We calculate the maximum zone-centre phonon frequency without LO shift and Grüneisen parameter of 12 crystals that contain tantalum with PET-OMAD-S, using UPET, and collect the results in the table below.

| crystal | max. phonon at Γ, no LO shift (cm⁻¹) | Grüneisen parameter at 300 K |
|---|---|---|
| TaAl3 (P4/mmm) | 324.46 | 2.301 |
| TaIr3 (Cu3Au type) | 171.29 | 2.140 |
| TiTaCu2 (Pmmm) | 255.12 | 2.109 |
| TaW (Fd-3m) | 201.77 | 1.737 |
| TaMo (Cmmm) | 219.90 | 1.688 |
| Ta3Ga2 (P4/mbm) | 304.95 | 1.648 |
| TiTaNb2 (Heusler) | 213.02 | 1.610 |
| TaV2N3 (R32) | 655.03 | 1.560 |
| TaN (NiAs type) | 662.10 | 1.555 |
| TaNbP2 (Pc) | 397.48 | 1.544 |
| KTaO3 (cubic perovskite) | 524.89 | 1.482 |
| TaC (zinc blende) | 642.22 | 0.551 |

Among the crystals, TaAl3 reaches the largest Grüneisen parameter with 2.301, while TaC shows the smallest Grüneisen parameter with 0.551. The table shows a tendency for the Grüneisen parameter to decrease as the maximum zone-centre phonon frequency without LO shift increases.

TaAl3 departs from this tendency. Its maximum zone-centre phonon frequency without LO shift is higher than that of TiTaNb2 (324.46 cm⁻¹ against 213.02 cm⁻¹), but its Grüneisen parameter is larger (2.301 against 1.610). Close values of the maximum zone-centre phonon frequency without LO shift (655.03 cm⁻¹ for TaV2N3, 642.22 cm⁻¹ for TaC) do not bring close values of the Grüneisen parameter, which are 1.560 and 0.551.